### Volume per atom, maximum atomic spin moment and formation energy across crystals that contain vanadium

Here are 12 crystals that contain vanadium with their volume per atom, maximum atomic spin moment and formation energy. These values come from PBE calculations run in VASP 6.6.1. The mean atomic mass isn't a calculated result. It follows directly from the chemical formula.

```
crystal   structure  mean atomic mass (u)  volume per atom (Å³)  max. spin moment of an atom (μB)  formation energy (eV/atom)
V5Si2Ge      I4/mcm                 47.94                 13.50                              0.00                       −0.49
V3Rh3Ru2       Pbam                 82.96                 13.80                              0.00                       −0.29
V2Ni2Pb      Pmc2_1                 85.29                 14.80                              1.19                        0.20
SrV2Rh2        Fddd                 79.06                 20.40                              0.94                        0.01
Sc2V3Sn    P6_3/mmc                 60.24                 18.13                              0.00                       −0.10
VCoAs          Pnma                 61.60                 12.93                              1.11                       −0.43
VCoSn         P-62c                 76.19                 15.17                              0.05                        0.04
V2AgPd2        Cmcm                 84.52                 15.23                              1.27                        0.04
Lu2VAl8      P4/mmm                 56.07                 18.33                              0.16                       −0.26
V5SiBi2      I4/mcm                 87.59                 16.32                              0.00                        0.09
V3Al2C       P4_132                 36.47                 12.38                              0.00                       −0.40
YVCo3C       P6/mmm                 54.78                 12.36                              0.00                       −0.18
```

There is a general tendency for the mean atomic mass to be higher when the formation energy is higher, but it is a tendency, not a strict rule. For Sc2V3Sn and V3Rh3Ru2, the formation energy is −0.10 eV/atom and −0.29 eV/atom, and the mean atomic mass is 60.24 u and 82.96 u. Here the crystal with the higher formation energy has the lower mean atomic mass, against the tendency. The formation energy ranges from −0.49 eV/atom for V5Si2Ge up to 0.20 eV/atom for V2Ni2Pb.